Point defects in crystals that contain barium compared by outward shift of the neighbours and maximum atomic spin moment

The table lists outward shift of the neighbours and maximum atomic spin moment for 8 point defects in crystals that contain barium, calculated with PBEsol in GPAW 26.7.0.

| crystal | crystal structure | defect | mean outward shift of neighbours (Å) | max. spin moment of an atom (μB) |
|---|---|---|---|---|
| BaIF | P4/nmm | I vacancy, cell of 23 atoms | −0.016 | 0.014 |
| BaI2 | P-62m | Ba vacancy (site 1 of 2), cell of 26 atoms | −0.006 | 0.129 |
| Ba3SrSi8 | R32 | Si vacancy (site 1 of 2), cell of 23 atoms | 0.026 | 0.000 |
| BaIBr | – | I vacancy, sheet, cell of 35 atoms | 0.087 | 0.025 |
| BaSrPI | R3m | Ba vacancy, cell of 27 atoms | 0.133 | 0.168 |
| Ba2ScCuO4 | P4/mmm | Cu vacancy, cell of 31 atoms | 0.160 | 0.189 |
| BaClF | P4/nmm | Ba vacancy, cell of 23 atoms | 0.229 | 0.140 |
| BaLi3GaTe4 | P-43m | Te-on-Li antisite, cell of 36 atoms | 0.235 | 0.211 |

A larger outward shift of the neighbours generally goes with a larger maximum atomic spin moment here, though not in every case. Not every pair fits. Although the outward shift of the neighbours of the Si vacancy in Ba3SrSi8 is larger than that of the I vacancy in BaIF (0.026 Å, −0.016 Å), its maximum atomic spin moment, 0.000 μB, is smaller than the 0.014 μB of the I vacancy in BaIF. The outward shift of the neighbours is largest for the Te-on-Li antisite in BaLi3GaTe4 (0.235 Å) and smallest for the I vacancy in BaIF (−0.016 Å).